# A survey of point defects in crystals that contain phosphorus by calculated distance to the site's neighbours, change in volume per atom and maximum gap near the Fermi level

The table below collects the calculated distance to the site's neighbours, change in volume per atom and maximum gap near the Fermi level of 10 point defects in crystals that contain phosphorus, obtained with r2SCAN in VASP.

```
crystal     crystal structure                      defect  mean distance to neighbours (Å)  change in volume (%)  max. gap near the Fermi level (eV)
ZnGaPS                    R3m  Se-doped, cell of 28 atoms                           2.4548                 1.038                                 2.3
Al4As3P                  Amm2  Te-doped, cell of 32 atoms                           2.6931                 1.874                                 1.7
Al2AsP                     Pm                     8.33% S                           2.4607                -0.360                                 1.6
Ga4InP5                   R3m                    8.33% Zn                           2.3687                -0.383                                 1.6
Al2GaIn2P5                R3m  Si-doped, cell of 30 atoms                           2.4217                 0.592                                 1.4
Al5Sb2As2P                 Cm  Te-doped, cell of 30 atoms                           2.7222                -0.325                                 1.2
Al2BP3                   P3m1                    8.33% Se                           2.4592                 0.837                                 1.1
NbFeP            half-Heusler                    12.5% Te                           2.4731                 3.081                                 0.6
B6AsP5                     Cm                      20% Si                           2.0417                 1.458                                 0.6
In8As5P3                   P2                    6.25% Sn                           2.6677                 1.080                                 0.3
```

Across these crystals, the distance to the site's neighbours does not follow the change in volume per atom in any evident way. Across the table, the distance to the site's neighbours is largest for Te-doped Al5Sb2As2P (2.7222 Å) and smallest for B6AsP5 with 20% Si (2.0417 Å).